## Results for crystals of space group P4/mmm: calculated product of resistivity and mean free path and c-axis Drude plasma energy

Listed below are the product of resistivity and mean free path and c-axis Drude plasma energy of 10 crystals of space group P4/mmm, as obtained from calculations at the r2SCAN level with the unnamed plane-wave code.

```
crystal   resistivity × mean free path (×10⁻¹⁶ Ω m²)  c-axis Drude plasma energy (eV)
NbV3                                             4.0                            7.475
Ta3W                                             5.4                            7.368
Al2PtW                                           9.0                            7.223
NbPtMo2                                          5.9                            7.116
CoW                                              7.8                            5.554
Ti3Cu2Mo                                         9.1                            3.708
TaWGe4                                          20.0                            2.645
NbWGe4                                          19.9                            2.621
VWGe4                                           18.4                            2.301
Ti3Al2W                                         18.9                            1.542
```

In the majority of cases, the crystals of larger product of resistivity and mean free path are those of lower c-axis Drude plasma energy. An exception is TaWGe4. Its product of resistivity and mean free path (20.0 ×10⁻¹⁶ Ω m²) is larger than that of VWGe4 (18.4 ×10⁻¹⁶ Ω m²), yet its c-axis Drude plasma energy, 2.645 eV, is higher than the 2.301 eV of VWGe4.